Shown below are 7 point defects in crystals that contain tantalum with their change in volume per atom, gap between filled and empty levels and distance to the site's neighbours. All values were calculated with HISS using the unnamed plane-wave code.

```
crystal    crystal structure                      defect  change in volume (%)  gap between filled and empty levels (eV)  mean distance to neighbours (Å)
Ba2LaTaO6                R-3   P-doped, cell of 30 atoms                   4.0                                      1.20                           2.5716
Ta2O5                   C2/c                    12.5% Ir                  -0.9                                      2.40                           1.9373
Ta2VO6              P4_2/mnm   S-doped, cell of 36 atoms                   2.8                                      2.19                           2.3127
YTaO4                   C2/c                      25% Mo                  -0.3                                      3.01                           1.8581
SrTa2O6               P4/mmm  Nb-doped, cell of 36 atoms                  -0.1                                      4.29                           1.9732
TaGaO4                  P2/c   P-doped, cell of 24 atoms                   6.4                                      1.55                           2.1248
GdTaO4                  C2/c  Cl-doped, cell of 24 atoms                   5.7                                      2.38                           2.4214
```

On the whole, the crystals whose distance to the site's neighbours is larger are those whose gap between filled and empty levels is smaller. Cl-doped GdTaO4 and P-doped TaGaO4 go against this tendency. The distance to the site's neighbours of Cl-doped GdTaO4 is larger (2.4214 Å against 2.1248 Å), while its gap between filled and empty levels is larger: 2.38 eV against 1.55 eV. Among these crystals, the distance to the site's neighbours is largest for P-doped Ba2LaTaO6 and smallest for YTaO4 with 25% Mo, at 2.5716 Å and 1.8581 Å respectively.